**Net spin moment per atom and work function for films with (100) faces**

We calculated net spin moment per atom and work function for 11 films with (100) faces. The method was PBEsol. The program was VASP. The results are listed below. The input structures had been relaxed with PBE.

| crystal | crystal structure | film | net moment per atom (μB) | work function (eV) |
|---|---|---|---|---|
| VAl3(100) | I4/mmm | 7.5 Å | 0.129 | 4.514 |
| CeAl2Ga2(100) | I4/mmm | 4.2 Å | 0.211 | 4.228 |
| CeAsS(100) | P4/nmm | 3.9 Å | 0.220 | 4.324 |
| V2SO3(100) | – | 9 Å, S at the surface | 0.330 | 5.891 |
| VO2(100) | P4_2/mnm | 13.7 Å | 0.335 | 5.831 |
| V2SeO3(100) | – | 9 Å, Se at the surface | 0.342 | 5.217 |
| LiFeAs(100) | P4/nmm | 7.6 Å | 0.538 | 4.187 |
| YMnAs2(100) | P4/nmm | 7.7 Å | 0.551 | 3.905 |
| MoO2(100) | P4_2/mnm | 11.7 Å | 0.605 | 4.727 |
| FePt2Mo(100) | – | 9 Å, Fe at the surface | 0.740 | 4.899 |
| FeCoPd(100) | I4mm | 7.2 Å | 1.727 | 4.317 |

The net spin moment per atom ranges from 0.129 μB for VAl3(100) to 1.727 μB for FeCoPd(100). No clear trend links work function and net spin moment per atom in these data. The 3 crystals that contain iron have a mean net spin moment per atom of 1.002 μB. The others have a mean of 0.340 μB. Compare CeAsS(100) with FeCoPd(100). Their work functions nearly match, at 4.324 eV and 4.317 eV. Their net spin moments per atom do not, at 0.220 μB and 1.727 μB.